For 7 films that contain silicon, I calculated the ionisation energy, band gap and electron affinity with revPBE in GPAW 26.7.0. The results are in the table below. Before these calculations, the structures were relaxed with PBEsol.

| crystal | crystal structure | film | ionisation energy (eV) | band gap (eV) | electron affinity (eV) |
|---|---|---|---|---|---|
| Si3GeSn2(100) | Imm2 | 8.2 Å, H-capped | 4.45 | 0.95 | 3.50 |
| Si2GeSn(11-20) | R3m | 6.1 Å, H-capped | 4.66 | 1.55 | 3.12 |
| CdSiP2(11-20) | R3m | 3.9 Å | 5.50 | 1.39 | 4.11 |
| Si2GeN4(010) | P2_1/m | 7.4 Å | 5.70 | 1.13 | 4.57 |
| SiGeN2O(001) | P2_1 | 9.6 Å | 6.16 | 2.76 | 3.40 |
| Al2SiGeO7(010) | Cm | 11.8 Å | 6.97 | 3.07 | 3.90 |
| SiO2(0001) | P3_221 | 7.3 Å | 8.37 | 3.79 | 4.57 |

At 3.79 eV, the band gap of SiO2(0001) is the largest in the table. That of Si3GeSn2(100), at 0.95 eV, is the smallest. The ionisation energy and the band gap tend to rise together: crystals with a higher ionisation energy mostly show a larger band gap. This does not hold for Si2GeN4(010) and Si2GeSn(11-20). The ionisation energy of Si2GeN4(010) is higher, at 5.70 eV against 4.66 eV, but its band gap is smaller, at 1.13 eV against 1.55 eV.